**Calculated maximum shift of a host atom, outward shift of the neighbours and density of states near the Fermi level of point defects in crystals that contain antimony**

All maximum shift of a host atom, outward shift of the neighbours and density of states near the Fermi level values in the following table come from PBEsol calculations in VASP 6.6.1. The table covers 12 point defects in crystals that contain antimony.

```
crystal     crystal structure                                                       defect  max. shift of a host atom (Å)  mean outward shift of neighbours (Å)  DOS within 0.4 eV of the Fermi level (states/eV per atom)
AlSb                        –                   Al-on-Sb antisite, sheet, cell of 36 atoms                          0.255                                 -0.14                                                        0.5
BaAg4Sb2                 R-3m                   Ag vacancy (7-fold site), cell of 27 atoms                          0.257                                 -0.17                                                        0.2
AlBSbN                    R3m                                  B vacancy, cell of 27 atoms                          0.232                                  0.23                                                        0.1
Pt4Bi7Sb                   R3            Pt-on-Bi antisite (site 3 of 3), cell of 24 atoms                          0.306                                 -0.11                                                        0.4
GaInSbN                   R3m                                  N vacancy, cell of 27 atoms                          1.352                                 -1.35                                                        0.2
Pt7Sb                   Fm-3m                 Pt vacancy (next to 12 Pt), cell of 31 atoms                          0.048                                 -0.05                                                        1.0
Mg3Sb2P4                P-43m                   Sb vacancy (site 2 of 2), cell of 35 atoms                          0.223                                  0.22                                                        0.2
Al2Ga2Sb3P                R3m    P-on-Ga antisite (next to 3 P and 1 Sb), cell of 32 atoms                          0.183                                  0.00                                                        0.1
Ga2InSbAs2               P3m1  Ga-on-As antisite (next to 3 Ga and 1 In), cell of 24 atoms                          0.083                                 -0.06                                                        0.2
AlInSbN                  P3m1                          Sb-on-Al antisite, cell of 36 atoms                          0.312                                 -0.08                                                        0.3
Pb5Sb                     R32        Pb vacancy (next to 10 Pb and 2 Sb), cell of 23 atoms                          0.136                                 -0.03                                                        0.6
CaZn2SbAs                P3m1                                 Sb vacancy, cell of 29 atoms                          0.481                                 -0.41                                                        0.1
```

The maximum shift of a host atom ranges from 0.048 Å for the Pt vacancy in Pt7Sb up to 1.352 Å for the N vacancy in GaInSbN. As a rule, where the outward shift of the neighbours is larger, the maximum shift of a host atom is smaller. Compare the B vacancy in AlBSbN with the Pt vacancy in Pt7Sb: with outward shift of the neighbours values of 0.23 Å and -0.05 Å, the outward shift of the neighbours of the B vacancy in AlBSbN is larger. Its maximum shift of a host atom, however, is larger, at 0.232 Å against 0.048 Å. Among the 3 crystals that contain nitrogen, the maximum shift of a host atom averages 0.632 Å. The remaining crystals average 0.219 Å.